# Point defects in crystals that contain oxygen: maximum atomic spin moment and gap between filled and empty levels

For 9 point defects in crystals that contain oxygen, the table gives the maximum atomic spin moment and gap between filled and empty levels as calculated with r2SCANh in the unnamed plane-wave code. The structures were relaxed beforehand with PBEsol, a different method.

```
crystal    crystal structure                                     defect  max. spin moment of an atom (μB)  gap between filled and empty levels (eV)
Li2MnO3                 C2/m  O vacancy (site 2 of 2), cell of 35 atoms                               3.0                                      2.81
CrBO3                   R-3c                 Fe-doped, cell of 40 atoms                               4.0                                      2.75
ScTaPb2O6               Amm2                 Cu-doped, cell of 40 atoms                               0.7                                      2.36
HfSiO4              I4_1/amd                                     25% Re                               1.4                                      2.05
NaLiNb2O6                 R3                  N-doped, cell of 40 atoms                               0.6                                      1.91
Na3VO4                 I-42m                 Mo-doped, cell of 32 atoms                               0.4                                      1.56
ZrTiO4                Pmc2_1          Ti interstitial, cell of 25 atoms                               0.7                                      0.82
TaNbO5                  P2/m                  H-doped, cell of 28 atoms                               0.1                                      0.80
MgZnO2                  R-3m                  N-doped, cell of 28 atoms                               0.5                                      0.00
```

- The O vacancy in Li2MnO3 has the largest gap between filled and empty levels in the table, 2.81 eV, and N-doped MgZnO2 the smallest gap between filled and empty levels, 0.00 eV.
- Gap between filled and empty levels and maximum atomic spin moment mostly rise together: a larger gap between filled and empty levels usually means a larger maximum atomic spin moment.
- N-doped NaLiNb2O6 and the Ti interstitial in ZrTiO4 are an exception. With 1.91 eV against 0.82 eV, N-doped NaLiNb2O6 has the larger gap between filled and empty levels, yet its maximum atomic spin moment of 0.6 μB is smaller than the 0.7 μB of the Ti interstitial in ZrTiO4.